Table: mean nearest-neighbour distance and formation energy of crystals of three elements

Calculations with PBEsol in VASP gave the mean nearest-neighbour distance and formation energy listed here. The table holds 12 crystals of three elements. The mean atomic mass is not a calculated result. It follows from the formula.

\begin{tabular}{lrrrr}
\hline
crystal & structure & mean nearest-neighbour distance (Å) & formation energy (eV/atom) & mean atomic mass (u) \\
\hline
Sc2Hf2O7 & Fd-3m & 2.0810 & -3.454 & 50.8 \\
SrCrO4 & P2\_1/c & 1.7973 & -2.467 & 33.9 \\
MgCuO2 & P2\_1/m & 1.9855 & -1.640 & 30.0 \\
Ti3CN2 & I4/mmm & 2.1083 & -1.635 & 30.6 \\
Ba2PbBi2 & Cmc2\_1 & 3.2574 & -0.694 & 180.0 \\
Pd4SiGe3 & P2\_1/m & 2.4738 & -0.532 & 84.0 \\
CaCuBi & P6\_3mc & 2.8216 & -0.505 & 104.2 \\
Sn2SeS & Cm & 2.6759 & -0.468 & 87.1 \\
W4Si7Ge & Imm2 & 2.5905 & -0.385 & 83.7 \\
NaSbS3 & R3c & 2.5150 & -0.310 & 48.2 \\
CaAs2C & R-3m & 2.0771 & 0.313 & 50.5 \\
NbSnC2 & P-4m2 & 2.1124 & 0.595 & 58.9 \\
\hline
\end{tabular}

Crystals with a higher mean atomic mass mostly have a larger mean nearest-neighbour distance as well. The tendency does not hold for Sc2Hf2O7 and NaSbS3. The mean atomic mass is 50.8 u for Sc2Hf2O7 and 48.2 u for NaSbS3. The mean nearest-neighbour distance is 2.0810 Å for Sc2Hf2O7 and 2.5150 Å for NaSbS3, so smaller for Sc2Hf2O7. The mean nearest-neighbour distance ranges from 1.7973 Å for SrCrO4 to 3.2574 Å for Ba2PbBi2.